### Aluminium vacancies: calculated maximum shift of a host atom and outward shift of the neighbours

The following values of maximum shift of a host atom and outward shift of the neighbours for 13 aluminium vacancies are calculated, not measured. The calculations used SevenNet-0 as implemented in SevenNet.

```
crystal    crystal structure                                                                  defect  max. shift of a host atom (Å)  mean outward shift of neighbours (Å)
Al5InAs6                  Cm                              Al vacancy (site 4 of 5), cell of 35 atoms                           0.31                                 -0.22
Al5As4P                  R3m                              Al vacancy (site 3 of 5), cell of 29 atoms                           0.38                                 -0.21
Al5Rh2              P6_3/mmc                    Al vacancy (next to 8 Al and 4 Rh), cell of 27 atoms                           0.15                                 -0.05
MgAl2O4               spinel                                            Al vacancy, cell of 27 atoms                           0.26                                  0.22
Zr6Al2Fe               P-62m                                            Al vacancy, cell of 26 atoms                           0.40                                 -0.06
TiAl3O6                   R3                              Al vacancy (site 1 of 3), cell of 39 atoms                           0.29                                  0.18
Al                       hcp  Al vacancy, −2.4% biaxial strain in the (0001) plane, cell of 35 atoms                           0.03                                 -0.03
AlAs             zinc blende                                            Al vacancy, cell of 31 atoms                           0.25                                 -0.25
Al2O3                   R-3c                                            Al vacancy, cell of 39 atoms                           0.20                                  0.16
Al5BN6                    R3                              Al vacancy (site 2 of 3), cell of 47 atoms                           0.26                                  0.18
AlGaCu2S4              P-3m1                                            Al vacancy, cell of 31 atoms                           0.52                                  0.06
Al2GaInO6                 R3                              Al vacancy (site 2 of 2), cell of 39 atoms                           0.27                                  0.22
Ti4Nb3Al9             P4/mmm                    Al vacancy (next to 8 Al and 4 Ti), cell of 31 atoms                           0.11                                  0.00
```

The maximum shift of a host atom ranges from 0.03 Å for the Al vacancy in Al to 0.52 Å for the Al vacancy in AlGaCu2S4. The outward shift of the neighbours shows no obvious dependence on the maximum shift of a host atom across the table.